Crystals that contain aluminium: minimum direct gap and effective electron mass

Listed below are 7 crystals that contain aluminium. Their minimum direct gap and effective electron mass were calculated in Quantum ESPRESSO 7.5 with revPBE. Prior structure relaxation: PBE. Mean atomic mass: from the formula, not from the calculations.

```json
[
  {"crystal": "AlInO3 (I4/mcm)", "mean atomic mass (u)": 37.96, "minimum direct gap (eV)": 0.8, "electron mass (mₑ)": 0.214},
  {"crystal": "AlGa2InO6 (Cm)", "mean atomic mass (u)": 37.72, "minimum direct gap (eV)": 2.3, "electron mass (mₑ)": 0.262},
  {"crystal": "ScAlN2 (R-3m)", "mean atomic mass (u)": 24.99, "minimum direct gap (eV)": 2.6, "electron mass (mₑ)": 0.383},
  {"crystal": "LaAl2BiO6 (I-42m)", "mean atomic mass (u)": 49.78, "minimum direct gap (eV)": 2.6, "electron mass (mₑ)": 0.318},
  {"crystal": "LuAlGa2O6 (Cm)", "mean atomic mass (u)": 43.74, "minimum direct gap (eV)": 2.8, "electron mass (mₑ)": 0.328},
  {"crystal": "NbAlO4 (I4_1/a)", "mean atomic mass (u)": 30.65, "minimum direct gap (eV)": 3.1, "electron mass (mₑ)": 1.869},
  {"crystal": "MgAl2O4 (R3m)", "mean atomic mass (u)": 20.32, "minimum direct gap (eV)": 4.5, "electron mass (mₑ)": 0.375}
]
```

MgAl2O4 has the largest minimum direct gap (4.5 eV), and AlInO3 has the smallest minimum direct gap (0.8 eV). Minimum direct gap and effective electron mass tend to rise together in this table. For LuAlGa2O6 the minimum direct gap is larger than for ScAlN2 (2.8 eV, 2.6 eV), but the effective electron mass is smaller (0.328 mₑ, 0.383 mₑ).